Crystals that contain cadmium, minimum direct gap and effective hole mass

The numbers in this table are calculated, not measured: minimum direct gap and effective hole mass for 18 crystals that contain cadmium, from PBEsol runs in VASP. The crystal structures were relaxed beforehand with PBE. Keep in mind that these calculations say nothing about whether every crystal here can actually be made. Some exist only on paper.

| crystal | minimum direct gap (eV) | hole mass (mₑ) |
|---|---|---|
| CdSnPb4Te6 (P-3m1) | 0.6 | 0.181 |
| MgZnCdTe3 (P3m1) | 0.9 | 0.209 |
| MgZn3CdTe5 (R3m) | 0.7 | 0.229 |
| MgZn2CdO4 (P-42m) | 0.7 | 0.440 |
| Mg3Cd5O8 (Pm) | 0.5 | 0.458 |
| CdPbSeS (R3m) | 0.8 | 0.484 |
| MgZn3CdS5 (R3m) | 1.5 | 0.506 |
| Cd2SO4 (P2/c) | 2.4 | 0.585 |
| CsCdIF2 (Pmmm) | 2.1 | 0.704 |
| ZnCdP4 (F222) | 1.5 | 0.848 |
| ZnCdSn2O4 (Cm) | 1.2 | 0.943 |
| HfCd2O4 (Pbam) | 1.3 | 1.103 |
| TiCd2O4 (Pbam) | 1.4 | 1.145 |
| Y2ZrCdO6 (P2_1/c) | 1.9 | 1.311 |
| NbVZnCdO7 (P1) | 2.8 | 2.426 |
| AlInCdO4 (R3m) | 1.0 | 2.734 |
| Ti2CdGeO6 (R3) | 1.8 | 3.181 |
| Sr3CdF8 (Pm-3m) | 4.7 | 3.800 |

Minimum direct gap and effective hole mass tend to go up together here: where the minimum direct gap is larger, the effective hole mass is mostly larger as well. Compare Cd2SO4 with AlInCdO4: minimum direct gap is 2.4 eV and 1.0 eV, effective hole mass is 0.585 mₑ and 2.734 mₑ. So Cd2SO4 has the larger minimum direct gap but the smaller effective hole mass. CsCdIF2 also goes against the trend when compared with TiCd2O4. It has the larger minimum direct gap, 2.1 eV to 1.4 eV, and still its effective hole mass of 0.704 mₑ is smaller than the 1.145 mₑ found for TiCd2O4.